**Computed lattice parameter a and formation energy for crystals of the NiAs type**

Using VASP 6.6.1 at the LAK level, I obtained the lattice parameter a and formation energy for 9 crystals of the NiAs type, as tabulated below. Unlike the other columns, the mean atomic mass requires no calculation and is derived from the formula alone.

| crystal | a (Å) | formation energy (eV/atom) | mean atomic mass (u) |
|---|---|---|---|
| ZrTe | 3.80 | -0.7766 | 109.4 |
| MoN | 2.88 | -0.3888 | 55.0 |
| VN | 2.78 | -1.1849 | 32.5 |
| GeTe | 4.26 | 0.1711 | 100.1 |
| MoP | 3.25 | -0.5686 | 63.5 |
| TaC | 3.15 | -0.3301 | 96.5 |
| ZrSe | 3.57 | -1.2757 | 85.1 |
| InN | 3.30 | 0.2118 | 64.4 |
| ZrS | 3.44 | -1.6545 | 61.6 |

Crystals with a larger lattice parameter a tend to have a higher mean atomic mass as well. An exception is found for ZrS and TaC: the lattice parameter a of ZrS is larger (3.44 Å against 3.15 Å), yet its mean atomic mass is lower (61.6 u against 96.5 u).